**A table of minimum direct gap and electron affinity for films that contain tellurium**

For 14 films that contain tellurium, the minimum direct gap and electron affinity were computed with PBEsol. The program used was GPAW. The table summarises the results. The geometry of each crystal was fixed in advance by a relaxation with PBE.

```
crystal,crystal structure,film,minimum direct gap (eV),electron affinity (eV)
ZnCdTe2(11-20),R3m,4.5 Å,2.28,3.165
MgTe(10-10),wurtzite,16.0 Å,2.27,3.681
BeTe(11-20),wurtzite,14.0 Å,2.24,3.257
CdTe(10-10),wurtzite,4.0 Å,1.86,3.531
MgZnTe2(11-20),P3m1,13.4 Å,1.83,3.721
SrPbTe2(11-20),R-3m,9.4 Å,1.75,3.052
MgCd3Te2Se2(11-20),P3m1,9.0 Å,1.61,4.024
AgInTe2(110),I-42d,4.6 Å,1.50,3.962
Be2Cd2TeS3(11-20),P3m1,9.8 Å,1.36,3.778
ZnTe(110),zinc blende,17.5 Å,1.36,3.854
Zn3Te2S(010),Cm,18.9 Å,1.08,4.078
Sc2GeTe4(100),I-4m2,8.9 Å,0.71,4.183
GaAuTe2(11-20),R3m,6.8 Å,0.35,4.632
Bi2Sb2Te3Se3(010),Cm,6.3 Å,0.27,4.433
```

Of the crystals in the table, ZnCdTe2(11-20) has the largest minimum direct gap, 2.28 eV, and Bi2Sb2Te3Se3(010) has the smallest, 0.27 eV. When we compare minimum direct gap and electron affinity, we find that they tend to move in opposite directions: a larger minimum direct gap mostly goes with a smaller electron affinity. Not every crystal fits this picture. For MgTe(10-10) the minimum direct gap is 2.27 eV, which is larger than the 1.75 eV of SrPbTe2(11-20), but for SrPbTe2(11-20) the electron affinity is 3.052 eV, and that of MgTe(10-10), 3.681 eV, is larger.